We take 12 films with (010) faces and compare their ionisation energy, electron affinity and band gap, calculated with optB86b-vdW using VASP 6.6.1. The crystal structures were relaxed beforehand with PBEsol, a different method from the one used here.

| crystal | crystal structure | film | ionisation energy (eV) | electron affinity (eV) | band gap (eV) |
|---|---|---|---|---|---|
| CsHClF(010) | Ima2 | 10.3 Å | 6.7 | 1.898 | 4.826 |
| Ge2SiN4(010) | P2_1/m | 7.6 Å | 6.1 | 5.156 | 0.928 |
| CsPbBr3(010) | Pnma | 9.1 Å | 6.0 | 2.830 | 3.179 |
| BaCSNCl(010) | P2_1/m | 11.4 Å | 5.7 | 1.845 | 3.858 |
| Ga3InN4(010) | Cm | 4.9 Å | 5.6 | 4.778 | 0.845 |
| Ga2Se3(010) | Cc | 17.5 Å | 5.5 | 4.231 | 1.243 |
| MgZnO2(010) | Pmc2_1 | 11.2 Å | 5.3 | 3.581 | 1.741 |
| Mg2SeS(010) | Pmmn | 21.3 Å | 5.1 | 3.137 | 1.969 |
| Ge2TeS(010) | Cm | 11.9 Å | 4.9 | 4.213 | 0.714 |
| Mg2SnS3(010) | Immm | 11.0 Å | 4.6 | 2.822 | 1.778 |
| GeSnTe2(010) | Cm | 8.6 Å | 4.6 | 4.151 | 0.445 |
| SiGe3(010) | Imm2 | 19.6 Å, H-capped | 4.4 | 4.183 | 0.181 |

The largest band gap belongs to CsHClF(010), at 4.826 eV, and the smallest band gap to SiGe3(010), at 0.181 eV. A larger band gap usually comes with a smaller electron affinity here, with some exceptions. Take Ge2SiN4(010) and SiGe3(010): the band gap is larger for Ge2SiN4(010) (0.928 eV against 0.181 eV), but the electron affinity is larger (5.156 eV against 4.183 eV). The same thing happens with Ga2Se3(010) and GeSnTe2(010). Ga2Se3(010) has the larger band gap of the two, 1.243 eV compared with 0.445 eV, and still its electron affinity of 4.231 eV is larger than that of GeSnTe2(010), which is 4.151 eV. For the 4 crystals that contain germanium, the mean band gap comes to 0.567 eV. The others average 2.430 eV.